Crystals that contain selenium: band gap and volume per atom

The table below lists 9 crystals that contain selenium with their band gap and volume per atom, all calculated with PBE+D3(BJ) in VASP.

\begin{tabular}{lrr}
\hline
crystal & band gap (eV) & volume per atom (Å³) \\
\hline
WSe2 (P1) & 1.4 & 21.7 \\
WSe2 (C2) & 1.3 & 21.7 \\
Ga8Se3S5 (Pm) & 1.3 & 22.7 \\
Sn5Se4S6 (P1) & 0.9 & 23.8 \\
Sn5Se8S2 (Cm) & 0.7 & 25.1 \\
Hf5Se8S2 (Cm) & 0.4 & 23.8 \\
AlSe4 (P4/mmm) & 0.0 & 23.0 \\
Se3Br (I4/mmm) & 0.0 & 25.4 \\
InSe8 (P-3m1) & 0.0 & 29.2 \\
\hline
\end{tabular}

There is a tendency for the band gap to be smaller where the volume per atom is larger. Sn5Se8S2 and AlSe4 go against this: the volume per atom of Sn5Se8S2 is larger (25.1 Å³ against 23.0 Å³), yet its band gap is larger (0.7 eV against 0.0 eV). Compare Sn5Se8S2 and Se3Br: almost equal in volume per atom (25.1 Å³ vs. 25.4 Å³), yet the band gap differs clearly (0.7 eV vs. 0.0 eV). Band gaps calculated with PBE+D3(BJ) are usually smaller than measured ones.